**Computed band gap and mean nearest-neighbour distance of films that contain chlorine**

Calculations with PBEsol in SIESTA provided the band gap and mean nearest-neighbour distance of the 7 films that contain chlorine collected in the following table.

```
crystal,crystal structure,film,band gap (eV),mean nearest-neighbour distance (Å)
CaCl2(010),Pnnm,12.8 Å,5.2,2.69
K2Na3Cl5(100),I4/mmm,8.4 Å,4.6,2.82
Li4AgCl5(100),I4/mmm,5.6 Å,2.2,2.53
CuCl(110),zinc blende,9.4 Å,1.4,2.27
Sn2Cl(110),–,"9 Å, H-capped, Cl at the surface",0.0,2.52
Ge2Sn2Cl(0001),–,"14 Å, H-capped, Cl at the surface",0.0,2.48
Ge3Sn3Cl2(10-10),–,"11 Å, H-capped, Cl at the surface",0.0,2.43
```

The crystals Li4AgCl5(100) and Sn2Cl(110) are almost equal in mean nearest-neighbour distance (2.53 Å and 2.52 Å) but distinctly different in band gap (2.2 eV and 0.0 eV). Crystals with a larger mean nearest-neighbour distance generally have a larger band gap as well, although the relation is not strict. A counterexample is provided by Sn2Cl(110) and CuCl(110). With a mean nearest-neighbour distance of 2.52 Å, Sn2Cl(110) exceeds the 2.27 Å of CuCl(110) in this respect, yet its band gap is smaller: 0.0 eV, as opposed to 1.4 eV for CuCl(110). Among the crystals in the table, 3 contain tin. Their mean band gap is 0.0 eV, compared with 3.4 eV for the remainder.